For each of 9 crystals that contain fluorine, the table gives the density, band gap and mean nearest-neighbour distance as calculated with PBEsol+U in VASP.

| crystal | density (g/cm³) | band gap (eV) | mean nearest-neighbour distance (Å) |
|---|---|---|---|
| CsMgF3 (cubic perovskite) | 4.89 | 6.88 | 2.260 |
| Cs2MgZnF6 (Fm-3m) | 5.38 | 5.68 | 2.256 |
| MgCoF4 (Cmmm) | 3.94 | 3.02 | 1.994 |
| CaCoF4 (Cmmm) | 3.61 | 2.99 | 2.059 |
| NiPtF6 (R-3) | 6.44 | 2.20 | 1.953 |
| ZnPtF6 (R-3) | 6.52 | 2.11 | 1.950 |
| CoPtF6 (R-3) | 6.21 | 2.10 | 1.960 |
| CdCoF4 (Cmmm) | 5.13 | 1.96 | 2.056 |
| ZnCd2Br4F2 (I4/mmm) | 4.08 | 1.72 | 2.312 |

The density ranges from 3.61 g/cm³ for CaCoF4 to 6.52 g/cm³ for ZnPtF6. The table shows a broad inverse relation between mean nearest-neighbour distance and density: a larger mean nearest-neighbour distance usually accompanies a lower density. The trend does not hold for Cs2MgZnF6 relative to MgCoF4: mean nearest-neighbour distance 2.256 Å against 1.994 Å, density 5.38 g/cm³ against 3.94 g/cm³. The crystal with the larger mean nearest-neighbour distance thus has the higher density. CaCoF4 (mean nearest-neighbour distance 2.059 Å) and CdCoF4 (mean nearest-neighbour distance 2.056 Å) are nearly equal in mean nearest-neighbour distance but not in density, which is 3.61 g/cm³ for CaCoF4 and 5.13 g/cm³ for CdCoF4. Averaged over the 3 crystals that contain platinum, the density is 6.39 g/cm³. The average over the others is 4.50 g/cm³.